This table holds calculated volume per atom and density for 6 crystals of space group P6_3/mmc that contain rhenium. The calculations were done in SevenNet 0.13.0 at the SevenNet-l3i5 level.

| crystal | volume per atom (Å³) | density (g/cm³) |
|---|---|---|
| HfRe2 | 17.430 | 17.49 |
| Zr2VRe3 | 17.407 | 12.59 |
| ReB2 | 9.211 | 12.49 |
| Fe3Re | 11.401 | 12.88 |
| Hf2VRe3 | 17.168 | 15.58 |
| Fe2Re | 11.761 | 14.02 |

In most cases, the crystals with a larger volume per atom are also those with a higher density. The tendency does not hold for Zr2VRe3 and Fe2Re. With 17.407 Å³ against 11.761 Å³, Zr2VRe3 has the larger volume per atom, but with 12.59 g/cm³ against 14.02 g/cm³, its density is lower. Mean atomic mass in u, divided by volume per atom in Å³, and multiplied by 1.6605, gives the density in g/cm³.